We calculated the onset of strong absorption and reflectance at 589 nm of 6 crystals of space group P4mm with r2SCAN, using VASP. The results are shown in the table below. The mean atomic mass is not a result of the calculations. It follows directly from the chemical formula.

| crystal | onset of absorption above 10 per μm (eV) | reflectance at 589 nm (%) | mean atomic mass (u) |
|---|---|---|---|
| BaTi2PbO6 | 3.4 | 20.93 | 54 |
| AgNbO3 | 3.1 | 21.59 | 50 |
| BaTiO3 | 3.2 | 18.98 | 47 |
| TiSnO3 | 2.7 | 22.60 | 43 |
| NaNbO3 | 3.9 | 15.94 | 33 |
| LiNbO3 | 4.2 | 14.12 | 30 |

The crystal with the highest onset of strong absorption is LiNbO3 (4.2 eV), and the one with the lowest onset of strong absorption is TiSnO3 (2.7 eV). In this table, a higher reflectance at 589 nm mostly comes with a lower onset of strong absorption. We should read this as a tendency, since not every pair of crystals follows it. One exception is given by BaTi2PbO6 and BaTiO3, with values of reflectance at 589 nm of 20.93 % and 18.98 % and values of onset of strong absorption of 3.4 eV and 3.2 eV. Here the crystal with the higher reflectance at 589 nm, BaTi2PbO6, has the higher onset of strong absorption. Taking the mean onset of strong absorption over the 3 crystals that contain niobium gives 3.7 eV. For the remaining crystals, the mean is 3.1 eV.